Computed Debye temperature, elastic constant C12, mean nearest-neighbour distance and density of crystals of two elements

The table below lists the Debye temperature, elastic constant C12, mean nearest-neighbour distance and density of 11 crystals of two elements, all calculated with CHGNet 0.3.0 in the chgnet package.

| crystal | elastic Debye temperature (K) | C12 (GPa) | mean nearest-neighbour distance (Å) | density (g/cm³) |
|---|---|---|---|---|
| Si3N4 (P6_3/m) | 821.78 | 142.85 | 1.744 | 3.125 |
| WO3 (P4/nmm) | 473.49 | 196.82 | 1.883 | 6.651 |
| GeC (zinc blende) | 309.32 | 194.99 | 1.994 | 5.757 |
| GeC (rock salt) | 564.43 | 249.38 | 2.176 | 6.824 |
| InN (rock salt) | 291.95 | 81.83 | 2.363 | 8.105 |
| ZnS (rock salt) | 327.11 | 53.02 | 2.557 | 4.837 |
| NbRu3 (Cu3Au type) | 173.20 | 236.44 | 2.769 | 10.957 |
| ZnPt3 (Cu3Au type) | 173.89 | 194.46 | 2.781 | 17.751 |
| HfRu (CsCl type) | 160.98 | 194.25 | 2.812 | 13.562 |
| DyAl2 (cubic Laves) | 174.42 | 70.25 | 2.941 | 5.908 |
| Mg3Al (Cu3Au type) | 274.60 | 38.21 | 3.089 | 1.989 |

On the whole, the Debye temperature was lower where the mean nearest-neighbour distance was larger, although the tendency was not strict. Comparing Mg3Al with NbRu3 went against the tendency: the mean nearest-neighbour distance of Mg3Al was larger (3.089 Å against 2.769 Å), yet its Debye temperature was higher (274.60 K against 173.20 K). Of the crystals in the table, Si3N4 had the highest Debye temperature, at 821.78 K, and HfRu the lowest Debye temperature, at 160.98 K.